Young's modulus, longitudinal speed of sound and bulk modulus of crystals that contain selenium

The table summarizes the Young's modulus, longitudinal speed of sound and bulk modulus computed for 13 crystals that contain selenium, using the Stillinger-Weber method as implemented in LAMMPS. The mean atomic mass is not a calculated result but follows directly from the chemical formula.

| crystal | structure | Young's modulus (GPa) | longitudinal speed of sound (km/s) | mean atomic mass (u) | bulk modulus (GPa) |
|---|---|---|---|---|---|
| Zn8TeSe3S4 | P3m1 | 90 | 5.35 | 63.5 | 91 |
| Zn4Te2SeS | P1 | 87 | 4.90 | 78.5 | 82 |
| Cd6SeS5 | P3m1 | 97 | 4.74 | 76.1 | 60 |
| Zn2Cd3TeSeS3 | P1 | 84 | 4.63 | 77.1 | 66 |
| Zn2Cd2TeSeS2 | Fmm2 | 85 | 4.60 | 78.3 | 66 |
| Zn2Cd2Se3S | Pm | 87 | 4.56 | 78.1 | 65 |
| Zn2Cd2TeSe2S | Pmm2 | 81 | 4.41 | 84.1 | 63 |
| Cd3Hg2SeS4 | I-4m2 | 82 | 4.09 | 94.6 | 60 |
| Cd8Te4Se3S | P3m1 | 63 | 3.75 | 104.9 | 48 |
| Cd3HgTeSe2S | Cm | 68 | 3.75 | 106.9 | 52 |
| Zn3Hg3Te2Se3S | P31m | 63 | 3.67 | 110.2 | 61 |
| ZnHg3Se4 | P3m1 | 54 | 3.28 | 122.9 | 55 |
| Hg4TeSeS2 | Amm2 | 51 | 3.18 | 134.1 | 56 |

As a general tendency, crystals whose bulk modulus is higher also have a higher longitudinal speed of sound. One counterexample is found in Zn2Cd2Se3S, whose bulk modulus is higher than that of Cd6SeS5 (65 GPa against 60 GPa) while its longitudinal speed of sound is lower (4.56 km/s against 4.74 km/s). Hg4TeSeS2 and Cd8Te4Se3S do not follow the tendency either. With 56 GPa against 48 GPa, the bulk modulus of Hg4TeSeS2 is higher, but its longitudinal speed of sound is lower (3.18 km/s against 3.75 km/s). Similar bulk moduli are obtained for Cd6SeS5 and Zn3Hg3Te2Se3S (60 GPa against 61 GPa), whereas their longitudinal speeds of sound are clearly distinct (4.74 km/s against 3.67 km/s).

No conclusion on whether each of these crystals can be made is drawn from these calculations. Some of them exist only as models.